Calculated maximum zone-centre phonon frequency without LO shift and minimum optical phonon frequency of crystals of two elements

For this part of the work we calculated the maximum zone-centre phonon frequency without LO shift and minimum optical phonon frequency of 9 crystals of two elements, using PBE+D3(BJ) as implemented in GPAW 26.7.0, and the results are collected in the table below. Unlike the other columns, the mean atomic mass was not calculated but taken from the formula of each crystal.

\begin{tabular}{lrrr}
\hline
crystal & mean atomic mass (u) & max. phonon at Γ, no LO shift (cm⁻¹) & min. optical phonon at Γ (cm⁻¹) \\
\hline
LiAl (Fd-3m) & 17.0 & 388 & 289.7 \\
TaS2 (CdI2 type) & 81.7 & 377 & 227.8 \\
HgTe (P3\_221) & 164.1 & 163 & 25.1 \\
Te5Se (C2) & 119.5 & 149 & 47.5 \\
MgBr2 (CdI2 type) & 61.4 & 303 & 94.0 \\
NbTe2 (CdI2 type) & 116.0 & 260 & 113.4 \\
IrS2 (CdI2 type) & 85.4 & 359 & 217.4 \\
HgBr (I4\_1/amd) & 140.2 & 131 & -109.1 \\
SnTe2 (CdI2 type) & 124.6 & 145 & 106.9 \\
\hline
\end{tabular}

- The maximum zone-centre phonon frequency without LO shift ranges from 131 cm⁻¹ for HgBr up to 388 cm⁻¹ for LiAl.
- In most cases, the crystals whose minimum optical phonon frequency is higher are also those whose maximum zone-centre phonon frequency without LO shift is higher.
- This tendency does not hold everywhere. SnTe2 has a higher minimum optical phonon frequency than HgTe (106.9 cm⁻¹ against 25.1 cm⁻¹), yet its maximum zone-centre phonon frequency without LO shift of 145 cm⁻¹ is lower than the 163 cm⁻¹ of HgTe.
- The 4 crystals that contain tellurium have a mean maximum zone-centre phonon frequency without LO shift of 179 cm⁻¹, against 312 cm⁻¹ for the remaining ones.

This table reports the computed phonon frequencies, with imaginary frequencies given as negative numbers. Any such value indicates that the structure is not stable in its present form.